Here are the elastic constant C44, volume per atom and bulk modulus of 8 crystals that contain oxygen, as obtained from PBEsol calculations with VASP.

```
crystal,C44 (GPa),volume per atom (Å³),bulk modulus (GPa)
FeCoO2 (P4/mmm),9,9.36,197.98
Y2CuAgO4 (P-6m2),11,15.60,122.11
CaZn5O6 (R3),36,12.53,124.14
Sr2Ti2P2OF2 (I4/mmm),45,16.61,87.80
CuBO2 (I-42d),74,7.98,226.53
MgAl4HgO8 (F-43m),98,10.24,186.37
GeSnO4 (P-42_1m),105,10.78,205.48
BaVO3 (cubic perovskite),136,11.85,191.65
```

Of all entries, CuBO2 has the highest bulk modulus (226.53 GPa), while the bulk modulus of Sr2Ti2P2OF2 is lowest (87.80 GPa). The volume per atom and the bulk modulus tend to move in opposite directions in this table. The trend breaks for GeSnO4 and FeCoO2. Although GeSnO4 has the larger volume per atom of the two (10.78 Å³ and 9.36 Å³), its bulk modulus is higher, at 205.48 GPa against 197.98 GPa.